### Worked example: density of states near the Fermi level, mean nearest-neighbour distance and density of crystals that contain tantalum

For 10 crystals that contain tantalum, the density of states near the Fermi level, mean nearest-neighbour distance and density are given in the following table. The values were obtained from calculations with LAK in VASP.

```
crystal    structure  DOS within 0.2 eV of the Fermi level (states/eV per atom)  mean nearest-neighbour distance (Å)  density (g/cm³)
Ta2NbSiC4       P3m1                                                        0.2                                2.015             8.17
TiTaC2        P4/mmm                                                        0.3                                2.213             9.65
ZrTaC2        P4/mmm                                                        0.3                                2.298            10.06
Ta2Nb3N5        R-3m                                                        0.4                                2.207            10.70
Ta3AlC         Pm-3m                                                        1.3                                2.331            12.11
HfTa2NbC4        R3m                                                        0.3                                2.256            12.12
Ta3Cu2         P-3m1                                                        0.7                                2.638            12.85
TaMo          P4/nmm                                                        0.6                                2.799            13.15
HfTaC2        P4/mmm                                                        0.2                                2.280            13.36
Ta2WMo3       P4/mmm                                                        0.5                                2.791            13.57
```

In general, the density of states near the Fermi level tends to be higher where the mean nearest-neighbour distance is larger. This is a tendency, not a strict rule. The trend does not hold everywhere. Compared with Ta2Nb3N5, HfTaC2 has a larger mean nearest-neighbour distance (2.280 Å against 2.207 Å), but its density of states near the Fermi level is lower (0.2 states/eV per atom against 0.4 states/eV per atom). A second case of this kind is given by TaMo and Ta3AlC. The mean nearest-neighbour distance is 2.799 Å for TaMo and 2.331 Å for Ta3AlC, so it is larger for TaMo. The density of states near the Fermi level, however, is 0.6 states/eV per atom for TaMo and 1.3 states/eV per atom for Ta3AlC, which means that it is lower for TaMo.